The values in the table below are the density, mean nearest-neighbour distance and minimum direct gap of 7 crystals of space group R3m, calculated with BLYP using SIESTA. The mean atomic mass in the table is not a result of the calculations but follows directly from the formula.

```
crystal,density (g/cm³),mean nearest-neighbour distance (Å),mean atomic mass (u),minimum direct gap (eV)
Al4AsP3,2.533,2.4334,34.5,2.31
ZnPbSeS,5.640,2.5488,95.9,1.37
ScTaPd2Si2,7.265,2.5967,82.5,1.23
PbTiO3,7.422,2.0130,60.6,2.76
ScTaPd2Ge2,8.251,2.6338,97.3,1.17
ScTaPd2Sn2,8.519,2.7316,112.7,1.04
ScTaPd2Pb2,10.191,2.7805,142.2,0.89
```

The minimum direct gap and the mean nearest-neighbour distance put the crystals in precisely opposite orders, with no crystal out of place. Averaged over the 4 crystals that contain tantalum, the minimum direct gap is 1.08 eV, compared with 2.15 eV for the rest. Take ScTaPd2Si2 1.23 eV, ScTaPd2Ge2 1.17 eV, ScTaPd2Sn2 1.04 eV, ScTaPd2Pb2 0.89 eV, where one element moves down its group and the rest stay the same. The minimum direct gap goes down at every step. No crystal in the table has a minimum direct gap above that of PbTiO3, which is 2.76 eV, or below that of ScTaPd2Pb2, which is 0.89 eV. As is usual for BLYP, the volumes are likely slightly too large and the densities therefore slightly too low. Whether all of these crystals can be made is not something these calculations can tell, and some of them exist only on paper so far.